Using PET-OMAD-S in UPET, the mean nearest-neighbour distance and surface energy were calculated for 15 films with (010) faces, and these values make up the table below.

```
crystal           crystal structure    film  mean nearest-neighbour distance (Å)  surface energy (J/m²)
Ni3Pd2PtSi3(010)               Amm2   5.3 Å                                 2.33                    2.0
FeSbS(010)                   P2_1/c   5.8 Å                                 2.26                    1.0
Cd3SeS2(010)                   Imm2  12.6 Å                                 2.50                    0.4
Ti2CN(010)                     Cmmm  17.0 Å                                 2.08                    1.7
TaV2MoC4(010)                  C2/m   7.5 Å                                 2.03                    3.0
Al2AsP(010)                      Cm  17.9 Å                                 2.38                    0.9
PdSeS(010)                   P2_1/c  11.5 Å                                 2.26                    0.6
YTaO4(010)                     P2/c  16.6 Å                                 1.96                    0.7
LiB2C4(010)                    Amm2  11.8 Å                                 1.57                    3.8
ZrTa4C5(010)                   Immm   9.0 Å                                 2.16                    1.6
NbMo(010)                      Cmmm   4.6 Å                                 2.61                    2.5
YAl3N4(010)                      Cm   8.2 Å                                 1.89                    1.3
Zn2SeS(010)                      Cm   5.8 Å                                 2.30                    0.5
Ta2O5(010)                     Cmmm  19.5 Å                                 1.93                    0.8
TaNbGa6(010)                   C2/m   5.7 Å                                 2.63                    1.6
```

At 3.8 J/m², the surface energy of LiB2C4(010) is the highest in the table, whereas Cd3SeS2(010) has the lowest surface energy, with 0.4 J/m². The surface energy does not follow the mean nearest-neighbour distance in any obvious pattern across this set of crystals.